### Data for crystals that contain tellurium: calculated net spin moment per atom and density of states near the Fermi level

This table collects calculated net spin moment per atom and density of states near the Fermi level for 17 crystals that contain tellurium. The method throughout is PBE, and the program is FLEUR. The mean atomic mass is not a result of the calculations. It follows directly from the chemical formula.

| crystal | net moment per atom (μB) | DOS within 0.2 eV of the Fermi level (states/eV per atom) | mean atomic mass (u) |
|---|---|---|---|
| MnTe (rock salt) | 2.28 | 0.6 | 91 |
| LaTiTeO2 (P4/mmm) | 0.03 | 0.4 | 69 |
| MnCdTe2 (P-3m1) | 1.21 | 0.3 | 106 |
| MnCuTe2 (P-3m1) | 0.99 | 0.5 | 93 |
| MnCoTe2 (P-3m1) | 1.28 | 1.0 | 92 |
| CrAuTe2 (P-3m1) | 0.80 | 0.4 | 126 |
| CrTe (rock salt) | 2.00 | 0.4 | 90 |
| Co2TeO (C2/m) | 0.00 | 1.0 | 65 |
| Mn2TeS (R-3m) | 2.11 | 0.6 | 67 |
| Mn2Hg2Te3Se (P3m1) | 0.71 | 0.4 | 122 |
| PrSbTe (P4/nmm) | 0.66 | 4.4 | 130 |
| TbTe (WC type) | 3.18 | 6.9 | 143 |
| Mn2Cd2Te3Se (P3m1) | 1.21 | 0.3 | 100 |
| FeTe (NiAs type) | 0.96 | 1.0 | 92 |
| Cr2TeSe (P-3m1) | 1.93 | 0.6 | 78 |
| Li2VTe2 (P-4m2) | 0.60 | 0.5 | 64 |
| Cr2Te3 (R-3) | 1.21 | 0.3 | 97 |

The largest net spin moment per atom in the table belongs to TbTe (3.18 μB). The smallest net spin moment per atom belongs to Co2TeO (0.00 μB). The mean atomic mass does not follow the net spin moment per atom in any clear way across the crystals listed.